Calculated volume per atom, longitudinal speed of sound and linear thermal expansion coefficient at 300 K of crystals that contain titanium

All values in the table are calculated. They cover the volume per atom, longitudinal speed of sound and linear thermal expansion coefficient at 300 K of 8 crystals that contain titanium and come from PBEsol runs in VASP.

```
crystal   structure  volume per atom (Å³)  longitudinal speed of sound (km/s)  linear thermal expansion at 300 K (×10⁻⁶/K)
TiSi3O8        Pmmm                 8.530                               10.82                                          4.8
ZrTi3N4       Pm-3m                10.051                                9.40                                          6.9
MgTiO3          R-3                10.200                                8.69                                          8.1
TiMo      CsCl type                15.261                                5.11                                          8.8
Ti3Al    Cu3Au type                16.006                                6.98                                          9.4
TiAl3          Cmmm                15.906                                7.40                                         12.0
TiInN2       P4/mmm                11.111                                7.10                                         12.4
TiInCu2     Heusler                14.647                                5.00                                         13.1
```

The linear thermal expansion coefficient at 300 K ranges from 4.8 ×10⁻⁶/K for TiSi3O8 to 13.1 ×10⁻⁶/K for TiInCu2. In most cases a crystal with a larger linear thermal expansion coefficient at 300 K has a lower longitudinal speed of sound. Compare TiAl3 and TiMo: 12.0 ×10⁻⁶/K against 8.8 ×10⁻⁶/K for the linear thermal expansion coefficient at 300 K, but 7.40 km/s against 5.11 km/s for the longitudinal speed of sound, so the longitudinal speed of sound of TiAl3 is higher despite its larger linear thermal expansion coefficient at 300 K.